GPAW calculations with r2SCAN gave the minimum direct gap, density and volume per atom of the 10 crystals that contain magnesium in the table.

| crystal | structure | minimum direct gap (eV) | density (g/cm³) | volume per atom (Å³) |
|---|---|---|---|---|
| MgPbTeSe | R3m | 1.4 | 6.6 | 27.690 |
| MgSe2 | P6_3/mmc | 0.4 | 4.1 | 24.799 |
| RbKMg2F6 | Fm-3m | 8.3 | 3.7 | 13.042 |
| MgZn2O3 | I4/mmm | 3.5 | 5.9 | 9.604 |
| MgH2 | Pbcn | 4.4 | 1.5 | 9.858 |
| MgS2 | P6_3/mmc | 1.4 | 2.4 | 20.519 |
| LiMgAs | half-Heusler | 2.3 | 3.0 | 19.621 |
| Mg3WO6 | R-3 | 3.9 | 5.4 | 10.916 |
| MgZrO3 | cubic perovskite | 1.8 | 4.0 | 13.528 |
| Ba2MgTeO6 | Fm-3m | 3.0 | 6.4 | 13.480 |

RbKMg2F6 has the largest minimum direct gap in the table (8.3 eV), and MgSe2 has the smallest minimum direct gap (0.4 eV). Crystals with a larger volume per atom tend to have a smaller minimum direct gap. Not every pair fits. Although the volume per atom of RbKMg2F6 is larger than that of MgZn2O3 (13.042 Å³, 9.604 Å³), its minimum direct gap, 8.3 eV, is larger than the 3.5 eV of MgZn2O3.